We calculated the band gaps of 11 crystals of three elements with rev-vdW-DF2. The runs were done in CP2K. The table shows the results. Before these calculations, the structures were relaxed with PBE+D3(BJ). The calculations do not give the mean atomic mass. The formula does.

```
crystal   structure  mean atomic mass (u)  band gap (eV)
AlB7N8        P-6m2                  13.4          3.651
Ga3InS4        P3m1                  56.5          1.043
PtSnS4         C2/m                  73.7          0.938
Mo2SeS3        P3m1                  61.2          0.665
WTeS         P6_3mc                 114.5          0.474
W2TeS3        P-3m1                  98.6          0.346
Pt3Se4S2      P-3m1                 107.2          0.000
Nb3Te5Se         Cm                 110.6          0.000
NbTeSe           Cm                  99.8          0.000
Pt3Se4S2       P3m1                 107.2          0.000
Pt3Se5S        P3m1                 112.5          0.000
```

Crystals with a larger band gap mostly have a lower mean atomic mass. The tendency does not hold for WTeS and NbTeSe. The band gap of WTeS is larger (0.474 eV, against 0.000 eV for NbTeSe). Its mean atomic mass is higher (114.5 u, against 99.8 u). Split the table into the 6 crystals that contain selenium and the rest. The mean band gap is 0.111 eV for the first group and 1.290 eV for the second.